## Calculated extinction coefficient at 589 nm and extinction coefficient at 193 nm across crystals of three elements

The table lists the extinction coefficient at 589 nm and extinction coefficient at 193 nm of 8 crystals of three elements, which we calculate with r2SCAN+rVV10 in VASP.

| crystal | extinction coefficient at 589 nm | extinction coefficient at 193 nm |
|---|---|---|
| Al2PN (Amm2) | 0.327 | 2.5 |
| Ga2PN (Amm2) | 0.447 | 2.2 |
| CaAg2S2 (P-3m1) | 0.232 | 1.7 |
| PdGeS3 (C2/m) | 0.389 | 1.5 |
| SiC2N4 (Pn-3m) | 0.000 | 1.3 |
| GeSn3O6 (R3) | 0.000 | 0.8 |
| GeSnO3 (R-3) | 0.000 | 0.6 |
| B2PN (Amm2) | 0.484 | 0.6 |

Across the table, the extinction coefficient at 193 nm gives no clear guide to the extinction coefficient at 589 nm. The mean extinction coefficient at 193 nm reaches 1.0 among the 3 crystals that contain germanium and 1.7 among the rest.